**The minimum optical phonon frequency, mean nearest-neighbour distance and Debye temperature of some crystals of space group Cm**

This table covers 18 crystals of space group Cm. For each one it gives the minimum optical phonon frequency, mean nearest-neighbour distance and Debye temperature. We calculated these with MACE-MPA-0, using MACE.

```
crystal      min. optical phonon at Γ (cm⁻¹)  mean nearest-neighbour distance (Å)  elastic Debye temperature (K)
Y2GeSnO7                                80.6                               1.9213                            364
Ta5WN3                                  74.9                               2.1418                            374
ScAl4Ga3N8                             104.5                               1.9240                            685
Al4B2As5P                               76.3                               2.2510                            369
Mg2Cd3HgTe6                             24.0                               2.8477                            156
Co3RuSi2Ge2                            104.7                               2.3729                            436
GaIn4Sb4P                               40.6                               2.6821                            199
ZrTaNb2N4                               97.6                               2.2111                            568
ZrSi3Ge2C2                              72.0                               2.0601                            385
FePd3B4                                 38.4                               1.9662                            372
Al3In2As4P                              54.3                               2.4712                            299
Ta3Si4Ge2C5                             50.3                               1.9775                            413
Si3Ge2Sn3C4                             72.5                               2.0806                            331
Y2ScNbO7                                90.2                               1.9924                            391
Ti3NbO8                                 70.0                               1.8946                            505
Cu2GeSe3                                43.2                               2.3942                            206
Ga2Cd3SnO8                              58.6                               2.0506                            335
Zr3GeSn2                                51.2                               2.8124                            256
```

There is a trend in the table. Crystals with a higher Debye temperature tend to have a higher minimum optical phonon frequency. Compare Ta3Si4Ge2C5 with Y2GeSnO7. The Debye temperature is higher for Ta3Si4Ge2C5 (413 K) than for Y2GeSnO7 (364 K). But the minimum optical phonon frequency of Ta3Si4Ge2C5 (50.3 cm⁻¹) is lower than that of Y2GeSnO7 (80.6 cm⁻¹). A similar Debye temperature does not mean a similar minimum optical phonon frequency. Al4B2As5P and FePd3B4 have 369 K and 372 K for Debye temperature. For minimum optical phonon frequency they have 76.3 cm⁻¹ and 38.4 cm⁻¹.